The table holds band gap on the k-point mesh and maximum atomic spin moment for 8 crystals that contain arsenic. The values come from r2SCAN calculations run in VASP 6.6.1. The geometries come from a prior relaxation with PBE+U. Gaps under 0.1 eV are given as zero.

\begin{tabular}{lrrr}
\hline
crystal & structure & gap on the k-point mesh (eV) & max. spin moment of an atom (μB) \\
\hline
MnAg3As2O8 & C2/c & 0.7 & 3.78 \\
NiHgAs2O7 & C2/c & 1.6 & 1.71 \\
MnHg2As2O9 & I4cm & 0.3 & 2.55 \\
Ni3As2O8 & Cmce & 2.3 & 1.69 \\
Li3CoAs2O8 & P2\_1/c & 1.0 & 1.88 \\
Fe2NiAs2O8 & P2\_1/c & 0.5 & 3.65 \\
Mg2VAs2O9 & I4cm & 2.1 & 1.08 \\
Fe2As2O7 & C2/m & 0.1 & 3.66 \\
\hline
\end{tabular}

Where the band gap on the k-point mesh is larger, the maximum atomic spin moment is mostly smaller. Compare MnAg3As2O8 with MnHg2As2O9: band gap on the k-point mesh 0.7 eV against 0.3 eV, maximum atomic spin moment 3.78 μB against 2.55 μB. The band gap on the k-point mesh of MnAg3As2O8 is larger, yet its maximum atomic spin moment is larger. Band gap on the k-point mesh ranges from 0.1 eV for Fe2As2O7 to 2.3 eV for Ni3As2O8.